**Crystals that contain chlorine: band gap, shear modulus and bulk modulus**

This screening covers 15 crystals that contain chlorine. For each crystal, the band gap, shear modulus and bulk modulus were computed at the LDA level using SIESTA.

```
crystal    structure  band gap (eV)  shear modulus (GPa)  bulk modulus (GPa)
WPCl           P-6m2            0.0                42.63               75.70
Li3BrCl2      I4/mmm            5.9                25.91               36.18
PbBiClO2        Cmcm            1.8                24.83               62.43
BaBiClO2        Cmcm            3.2                21.95               49.96
Na4H3Cl        Pm-3m            3.2                19.72               27.84
Pt2NCl         P-4m2            0.0                16.75              164.20
MgCl2      CdI2 type            5.4                15.34               27.41
BaSr3Cl8       Pm-3m            5.3                15.12               43.87
Mg2BrCl3        P3m1            4.6                14.97               26.73
Zn3CdCl8        R-3m            4.0                14.37               30.54
Sn2SbCl        P-6m2            0.0                13.73               44.91
Cu2BrCl        P-4m2            1.0                10.32               66.71
Cu4BrCl3       P-43m            1.0                 9.65               68.82
Mg4AsCl5       P-62m            2.7                 9.51               41.94
K2InAgCl6      Fm-3m            0.6                 7.89               39.22
```

There is an inverse tendency between bulk modulus and band gap. Crystals with a higher bulk modulus mostly show a smaller band gap. The trend does not hold for BaBiClO2 and K2InAgCl6. BaBiClO2 has a higher bulk modulus than K2InAgCl6 (49.96 GPa and 39.22 GPa). Its band gap of 3.2 eV is still larger than the 0.6 eV of K2InAgCl6. Splitting the table helps here. The 3 crystals that contain magnesium average 4.2 eV in band gap, and the rest average 2.2 eV.